**Table of transverse speed of sound and mean nearest-neighbour distance for crystals of three elements**

Below are MACE-MPA-0 values of transverse speed of sound and mean nearest-neighbour distance for 10 crystals of three elements, all calculated with MACE 0.3.16.

```
crystal               transverse speed of sound (km/s)  mean nearest-neighbour distance (Å)
MgGeN2 (R3m)                                     3.933                                1.898
Mg3Zn2O5 (C2/m)                                  4.268                                2.130
Hf3TiC4 (Cmmm)                                   4.257                                2.277
SnPbP2 (P2/c)                                    1.274                                2.440
MnFeCo (I4mm)                                    2.803                                2.467
Si4Ge3Sn3 (Imm2)                                 2.237                                2.492
VPtSi (half-Heusler)                             2.103                                2.506
SiGePb (Cm)                                      1.614                                2.510
TaCo2Ir (P4/mmm)                                 3.079                                2.648
Ag2ICl (R-3m)                                    0.968                                2.915
```

In most cases, the larger the mean nearest-neighbour distance, the lower the transverse speed of sound. The trend does not hold for TaCo2Ir and SnPbP2, among others: TaCo2Ir has the larger mean nearest-neighbour distance of the two (2.648 Å against 2.440 Å) but a higher transverse speed of sound (3.079 km/s against 1.274 km/s). For SnPbP2 and MnFeCo, the mean nearest-neighbour distance is almost the same, 2.440 Å and 2.467 Å, whereas the transverse speed of sound is clearly different, 1.274 km/s and 2.803 km/s. The largest mean nearest-neighbour distance in the table belongs to Ag2ICl (2.915 Å), the smallest mean nearest-neighbour distance to MgGeN2 (1.898 Å).